Minimum direct gap and ionisation energy for films with (11-20) faces: calculated values

The table below gives the minimum direct gap and ionisation energy of 15 films with (11-20) faces, as calculated with PBE in VASP 6.6.1.

| crystal | crystal structure | film | minimum direct gap (eV) | ionisation energy (eV) |
|---|---|---|---|---|
| ZnSiP2(11-20) | P3m1 | 9.5 Å | 0.5 | 4.9 |
| GaSb(11-20) | wurtzite | 8.8 Å | 1.1 | 4.8 |
| Zn3Cd2TeS4(11-20) | R3m | 6.1 Å | 1.8 | 5.6 |
| Ge3C(11-20) | – | 7 Å, Ge at the surface | 0.5 | 4.5 |
| CdPbSeS(11-20) | R3m | 10.6 Å | 1.9 | 5.2 |
| NaLaSeO(11-20) | R3m | 12.0 Å | 1.8 | 4.1 |
| Si3Sn(11-20) | R3m | 4.1 Å, H-capped | 2.0 | 5.1 |
| MgAlGaO4(11-20) | R3m | 6.3 Å | 2.5 | 6.1 |
| Ga4BiSbP2(11-20) | – | 8 Å, Bi at the surface | 1.1 | 4.6 |
| Ga5In10Sb4As11(11-20) | – | 11 Å, Sb at the surface | 0.6 | 4.7 |
| SiC(11-20) | wurtzite | 7.7 Å, H-capped | 3.1 | 5.2 |
| Y2ScInN4(11-20) | R-3m | 6.8 Å | 1.0 | 3.6 |
| CsMgCl3(11-20) | – | 7 Å, Cl at the surface | 4.7 | 6.8 |
| CsRbICl(11-20) | R3m | 7.7 Å | 3.3 | 5.0 |
| KYS2(11-20) | R-3m | 4.0 Å | 3.0 | 5.3 |

A mean minimum direct gap of 0.9 eV is found for the 3 crystals that contain antimony, compared with 2.2 eV for the rest. The ionisation energy and the minimum direct gap broadly rise together: the crystals with a higher ionisation energy mostly have a larger minimum direct gap. Against this tendency, ZnSiP2(11-20) has a higher ionisation energy than NaLaSeO(11-20) (4.9 eV against 4.1 eV) and still a smaller minimum direct gap (0.5 eV against 1.8 eV). A further exception is found for Zn3Cd2TeS4(11-20) and CsRbICl(11-20): Zn3Cd2TeS4(11-20) has the higher ionisation energy (5.6 eV against 5.0 eV), yet its minimum direct gap is smaller than that of CsRbICl(11-20) (1.8 eV against 3.3 eV).